## Calculated maximum atomic spin moment and density of states near the Fermi level of point defects in crystals that contain cobalt

Here we compare 16 point defects in crystals that contain cobalt by their maximum atomic spin moment and density of states near the Fermi level. The values are not measured but calculated, with PBEsol in SIESTA 5.4.2.

| crystal | crystal structure | defect | max. spin moment of an atom (μB) | DOS within 0.4 eV of the Fermi level (states/eV per atom) |
|---|---|---|---|---|
| TiAlCoAg | P4mm | Hf-doped, −3.6% biaxial strain in the (001) plane, cell of 32 atoms | 0.0 | 0.74 |
| Al2CoAg | P4/mmm | 12.5% Ni, −3% biaxial strain in the (001) plane | 0.4 | 0.41 |
| Al5Co2Cu2Pt | P4mm | Co vacancy (site 2 of 2), cell of 39 atoms | 0.5 | 0.39 |
| Al5Co2NiCu2 | P4mm | 20% Si | 0.5 | 0.37 |
| Co3Ni3Sb2 | P4mm | 16.7% Cu | 0.7 | 0.89 |
| Zn11Co2 | I-43m | Co-on-Zn antisite (site 1 of 3), cell of 26 atoms | 0.7 | 0.49 |
| Co2B | I4/mcm | 25% Pd | 1.0 | 1.05 |
| CoNiCu4 | R-3m | Ni-on-Co antisite, cell of 24 atoms | 1.5 | 0.97 |
| Co2NiCu2 | P3m1 | 25% Li | 1.6 | 0.83 |
| Co5Pd | R32 | Ru-doped, cell of 24 atoms | 1.7 | 1.03 |
| NbCo4Mo | F-43m | 25% Fe | 1.8 | 1.41 |
| CoRh | WC type | 12.5% Ni, +2% biaxial strain in the (0001) plane | 1.9 | 1.26 |
| CoAu3 | Cu3Au type | Co vacancy, cell of 31 atoms | 1.9 | 1.16 |
| Co5Ni4Pd | P3m1 | 25% Fe | 2.4 | 1.15 |
| FeCo2Ni | P4/mmm | 25% Zn | 2.5 | 1.07 |
| Fe3Co4 | I4mm | 12.5% Pd | 2.7 | 0.94 |

By and large, maximum atomic spin moment and density of states near the Fermi level rise together in this table, with a larger maximum atomic spin moment usually meaning a higher density of states near the Fermi level. Not every pair fits, however. For Fe3Co4 with 12.5% Pd and NbCo4Mo with 25% Fe the maximum atomic spin moment is 2.7 μB and 1.8 μB, and the density of states near the Fermi level is 0.94 states/eV per atom and 1.41 states/eV per atom, so the larger maximum atomic spin moment here goes with the lower density of states near the Fermi level. The 4 crystals that contain aluminium have a mean maximum atomic spin moment of 0.3 μB, the others one of 1.7 μB. No crystal in the table exceeds Fe3Co4 with 12.5% Pd in maximum atomic spin moment, which reaches 2.7 μB there, and none falls below Hf-doped TiAlCoAg, at 0.0 μB.